**Crystals that contain silicon: density, mean nearest-neighbour distance and transverse speed of sound**

For 6 crystals that contain silicon, we calculate the density, mean nearest-neighbour distance and transverse speed of sound with SOGGA, running the calculations in VASP 6.6.1, and collect the results in the table below. Unlike the other columns, the mean atomic mass needs no calculation beyond the formula itself.

```
crystal             density (g/cm³)  mean atomic mass (u)  mean nearest-neighbour distance (Å)  transverse speed of sound (km/s)
Zr2SiGeO8 (I-4m2)              5.04                 34.26                                1.762                               4.3
CuSi2P3 (Imm2)                 3.36                 35.44                                2.222                               4.0
CuAgSi4P6 (Cm)                 3.57                 39.13                                2.239                               3.6
ZrHfSiGeO8 (I-4m2)             6.18                 41.54                                1.760                               3.9
AgSi2P3 (Cm)                   3.77                 42.83                                2.254                               3.3
Hf2SiGeO8 (I-4m2)              7.33                 48.81                                1.757                               3.7
```

Sort the crystals by mean atomic mass, and their transverse speeds of sound mostly run the other way. With a mean atomic mass of 41.54 u, ZrHfSiGeO8 outranks CuAgSi4P6 at 39.13 u. Its transverse speed of sound, however, comes out higher: 3.9 km/s for ZrHfSiGeO8 against 3.6 km/s for CuAgSi4P6. Split the table in two: 3 crystals contain germanium and average a transverse speed of sound of 4.0 km/s, and the remaining ones average 3.6 km/s. Zr2SiGeO8 has the highest transverse speed of sound in the table, 4.3 km/s, while AgSi2P3 has the lowest, 3.3 km/s.